Density of states near the Fermi level and defect formation energy in point defects in crystals that contain copper

This table gives calculated density of states near the Fermi level and defect formation energy of 14 point defects in crystals that contain copper. The calculations were done with PBE in the unnamed code.

```
crystal     crystal structure                                             defect  DOS within 0.4 eV of the Fermi level (states/eV per atom)  defect formation energy (eV)
La2CuO4                  Cmce                       La vacancy, cell of 27 atoms                                                       0.32                         8.461
LuCu5                   F-43m                Cu-on-Lu antisite, cell of 24 atoms                                                       0.44                         2.454
Al4CoCu2Ir               Cmm2                       Co vacancy, cell of 31 atoms                                                       0.19                         2.133
NiCu5Sn2                 Pmm2         Sn vacancy (site 1 of 2), cell of 31 atoms                                                       0.40                         1.705
AlCu3Ag3Sn                 Pm                       Al vacancy, cell of 31 atoms                                                       0.31                         1.570
CuBi                NiAs type                Bi-on-Cu antisite, cell of 32 atoms                                                       0.45                         1.464
CaCu5                  P6/mmm                  Cu interstitial, cell of 37 atoms                                                       0.40                         1.127
Cu3AuSn4                 P2/m  Sn-on-Cu antisite (site 1 of 3), cell of 32 atoms                                                       0.37                         0.800
CuAuSnBi                 P3m1                Sn-on-Cu antisite, cell of 36 atoms                                                       0.39                         0.753
Cu3AgPt                   R3m                Ag-on-Pt antisite, cell of 35 atoms                                                       0.35                         0.627
Al4CuIr                  R-3m                   H interstitial, cell of 25 atoms                                                       0.37                         0.395
Cu3Se2                P-42_1m                   O interstitial, cell of 31 atoms                                                       0.55                         0.077
Cu2H                     R-3m                        H vacancy, cell of 35 atoms                                                       0.19                        -0.294
Al8CoCuRu2             P4/mmm                   N interstitial, cell of 25 atoms                                                       0.34                        -0.399
```

Averaged over the 4 crystals that contain aluminium, the density of states near the Fermi level is 0.30 states/eV per atom. For the remaining crystals it is 0.39 states/eV per atom. No consistent trend connects the defect formation energies to the densities of states near the Fermi level in this set. Defect energies are given for neutral defects, with atoms exchanged with the pure elements.